Calculated maximum instantaneous d-shell moment and Sommerfeld coefficient of crystals that contain silver

We calculated the maximum instantaneous d-shell moment and Sommerfeld coefficient of 9 crystals that contain silver with PBEsol+DMFT in w2dynamics 1.1.5 on the bands of Quantum ESPRESSO 7.5. The results are collected in the table below. The structures used here are not relaxed with the same method. They were relaxed earlier with r2SCAN. DMFT describes the paramagnet at 600 K.

| crystal | structure | max. instantaneous moment of a d shell (μB) | Sommerfeld coefficient γ (mJ/(K²·mol of atoms)) |
|---|---|---|---|
| AgPd | P4/mmm | 0.574 | 0.80 |
| AgPd2Sn | P4/mmm | 0.644 | 0.97 |
| In3Ni2Ag | Cmmm | 0.960 | 1.37 |
| In2NiAgAu | P3m1 | 0.977 | 1.46 |
| NbCo2Ag | Heusler | 1.750 | 1.52 |
| Ni4AgSn2Sb | I4/mmm | 0.942 | 1.73 |
| CoCuAgSn | Pmmm | 1.446 | 2.53 |
| Al2Ni2CuAg5 | Pm | 1.012 | 2.60 |
| AgRu | CsCl type | 1.697 | 5.18 |

- Of all crystals in the table, AgRu has the largest Sommerfeld coefficient and AgPd the smallest.
- Crystals with a larger maximum instantaneous d-shell moment mostly have a larger Sommerfeld coefficient as well. This is a tendency, not a strict rule.
- The tendency does not hold for NbCo2Ag and Al2Ni2CuAg5. For NbCo2Ag, the maximum instantaneous d-shell moment is 1.750 μB and the Sommerfeld coefficient is 1.52 mJ/(K²·mol of atoms). For Al2Ni2CuAg5, they are 1.012 μB and 2.60 mJ/(K²·mol of atoms). So NbCo2Ag has the larger maximum instantaneous d-shell moment but the smaller Sommerfeld coefficient.